The Debye temperature, shear modulus and volume per atom shown in the table for 7 crystals that contain indium are not measured but computed, using PET-MAD-S 1.6+D3(BJ) as implemented in UPET 0.3.1.

| crystal | structure | elastic Debye temperature (K) | shear modulus (GPa) | volume per atom (Å³) |
|---|---|---|---|---|
| In4Se3S | Pm | 211 | 21 | 25.87 |
| ScInN2 | Pna2_1 | 402 | 46 | 14.80 |
| Y3In5N8 | Cmm2 | 502 | 97 | 13.16 |
| NbInF8 | Amm2 | 364 | 32 | 12.32 |
| YSc5InN7 | Cm | 749 | 142 | 11.83 |
| ScInN2 | R-3m | 617 | 119 | 11.77 |
| ScAl2InN4 | R-3m | 812 | 158 | 9.96 |

As a tendency, the crystals whose volume per atom is larger show a lower shear modulus, even if a few do not fit. ScInN2 (Pna2_1) and NbInF8 run against this tendency. ScInN2 (Pna2_1) has the larger volume per atom (14.80 Å³ against 12.32 Å³), while its shear modulus of 46 GPa is higher than the 32 GPa of NbInF8. In4Se3S stands out with a volume per atom of 25.87 Å³, the largest in the table, while the volume per atom of ScAl2InN4, at 9.96 Å³, is the smallest. Among the crystals in the table, 4 contain scandium. Their mean volume per atom is 12.09 Å³, whereas the mean for the others is 17.12 Å³.